A comparison of effective hole mass and band gap across crystals that contain oxygen

Listed below are the effective hole mass and band gap of 13 crystals that contain oxygen, each of them calculated at the r2SCAN level with the unnamed plane-wave code. The calculations start from crystal structures that had already been relaxed with PBEsol.

```
crystal      structure  hole mass (mₑ)  band gap (eV)
Ta2O5             C2/c             3.7           3.64
HfSiSn2O8         P3m1             3.2           3.53
Ta3NbO10            P1             3.8           3.43
Li2NbSbO6          R-3             2.1           3.38
TaNbO5             P-1             3.9           3.29
MgTaNbO6       P-42_1m             2.0           2.86
NbGaO4            Cmmm             1.8           2.07
Sn3CO8              C2             3.0           1.70
Ba2Ca3As2O2     I4/mmm             0.9           1.50
NbFeO4            Cmmm             1.0           1.35
Ba2VAlO6          Pmm2             1.4           0.70
Tl2Pb3O5F2      I4/mmm             0.7           0.58
NbVO4             P2_1             2.0           0.47
```

The band gap and the effective hole mass broadly move together in this set, so that crystals with a larger band gap mostly show a larger effective hole mass as well. Ba2Ca3As2O2 runs against this tendency: its band gap of 1.50 eV is larger than that of NbVO4 (0.47 eV), yet its effective hole mass, 0.9 mₑ, is smaller than the 2.0 mₑ found for NbVO4. Another case runs against the trend. Although the band gap of HfSiSn2O8 is larger than that of TaNbO5 (3.53 eV versus 3.29 eV), the effective hole mass of HfSiSn2O8 is smaller, at 3.2 mₑ compared with 3.9 mₑ. Although the band gap of Ta3NbO10 (3.43 eV) is almost identical to that of Li2NbSbO6 (3.38 eV), the two differ markedly in effective hole mass, with 3.8 mₑ against 2.1 mₑ.